# Crystals of space group Fm-3m that contain oxygen: density, band gap and lattice parameter a

The table below gives the density, band gap and lattice parameter a of 9 crystals of space group Fm-3m that contain oxygen, which I calculated with PBE in GPAW 26.7.0.

```
crystal    density (g/cm³)  band gap (eV)   a (Å)
Sr2ZrHfO6              6.2          3.516  8.3212
Ba2ZnWO6               7.4          3.015  8.2137
Sr2HfPbO6              7.3          2.418  8.4169
SrPb2TeO6              7.7          2.115  8.5720
TaFePb2O6              9.4          0.325  8.0830
La2TiCoO6              6.5          0.000  7.8762
ZrNbPb2O6              8.2          0.000  8.2548
CaLaTi2O6              5.1          0.000  7.8503
TaRuPb2O6             10.0          0.000  8.0613
```

Where the band gap is larger, the lattice parameter a tends to be larger too. Sr2ZrHfO6 goes against this. Its band gap is larger than that of SrPb2TeO6 (3.516 eV against 2.115 eV), yet its lattice parameter a is smaller (8.3212 Å against 8.5720 Å). The 3 crystals that contain strontium have a mean band gap of 2.683 eV, against 0.557 eV for the others.